Table of band gaps for crystals that contain zirconium

For 13 crystals that contain zirconium we calculated the band gaps with mBJ, using VASP 6.6.1, and the results are collected in the following table. Before these calculations, the structures were relaxed with a different method, PBEsol. Unlike the other columns, the mean atomic mass is not calculated here but taken from the formula.

```
crystal	structure	band gap (eV)	mean atomic mass (u)
ZrSiO4	F-43m	6.5	30.6
ZrSiGeO6	P2	6.5	32.0
ZrHf2Si3O12	P1	5.9	40.2
ZrHfSi2O8	I-4m2	5.9	37.8
ZrHf3O8	Cm	5.5	62.9
Sr2ZrHfO6	I4/m	5.1	54.1
ZrHfO4	P2_1/c	4.9	55.6
Zr2HfTiO8	I-42m	4.5	44.7
BaZrAl2O6	R32	3.8	37.9
PbZrO3	Pnma	3.6	69.3
ZrHfTi2Pb4O12	I4mm	3.2	69.3
ZrHfTi2O8	C222	3.2	41.1
ZrTiPb2O6	P2_1/c	2.0	64.9
```

On the whole, the mean atomic mass goes down as the band gap goes up: where the band gap is larger, the mean atomic mass tends to be lower. ZrHf3O8 and BaZrAl2O6 go against this. Although ZrHf3O8 has the larger band gap of the two, 5.5 eV against 3.8 eV, its mean atomic mass is higher, 62.9 u against 37.9 u. Taking only the 3 crystals that contain lead, we get a mean band gap of 2.9 eV. The other crystals give 5.2 eV.